Calculated heat capacity at 300 K, Grüneisen parameter, density and bulk modulus for crystals that contain silicon

Each row is one of 10 crystals that contain silicon, and the columns give the heat capacity at 300 K, Grüneisen parameter, density and bulk modulus. The numbers are calculated, using PET-OMAD-S as implemented in UPET.

| crystal | isobaric heat capacity at 300 K (J/(K·mol of atoms)) | Grüneisen parameter at 300 K | density (g/cm³) | bulk modulus (GPa) |
|---|---|---|---|---|
| Si7Ge (Amm2) | 20.5 | 0.344 | 2.751 | 85 |
| TiSi (Pnma) | 21.3 | 1.515 | 4.347 | 145 |
| Si3C5 (P-43m) | 12.6 | 0.942 | 3.283 | 232 |
| Al3Ru4Si (Im-3m) | 22.5 | 2.002 | 8.296 | 219 |
| MnSi (CsCl type) | 21.6 | 1.993 | 6.504 | 233 |
| MoSiGe (I4mm) | 22.6 | 1.771 | 7.759 | 186 |
| YAl2Si2 (P-3m1) | 22.2 | 1.105 | 3.374 | 80 |
| SiGe (R-3m) | 21.8 | 0.593 | 3.939 | 76 |
| TiRu4Si3 (Im-3m) | 22.5 | 2.097 | 8.812 | 249 |
| Si7Ge (P3m1) | 20.5 | 0.396 | 2.751 | 83 |

The Grüneisen parameter and the density mostly go up together here. Where the Grüneisen parameter is larger, the density is usually higher too. Si3C5 and SiGe go against the trend. Si3C5 has the larger Grüneisen parameter of the two (0.942 versus 0.593), but its density of 3.283 g/cm³ is lower than the 3.939 g/cm³ we get for SiGe.